Crystals of space group Pm: formation energy and band gap

Calculated with PBE+D3(BJ) in the unnamed plane-wave code, the formation energy and band gap of 8 crystals of space group Pm are listed here.

```
crystal      formation energy (eV/atom)  band gap (eV)
HfWMo2Se3S5                       −0.93            0.0
Al8Se5S3                          −0.75            1.2
Mo4Se7S                           −0.72            0.7
Ga8Se5S3                          −0.62            1.1
In8Se5S3                          −0.52            0.5
As2SeSBrCl                        −0.42            1.2
W4Te3Se5                          −0.36            0.7
NbW3Te8                           −0.17            0.0
```

No clear link between formation energy and band gap appears here. Measured band gaps are usually larger than those calculated with PBE+D3(BJ).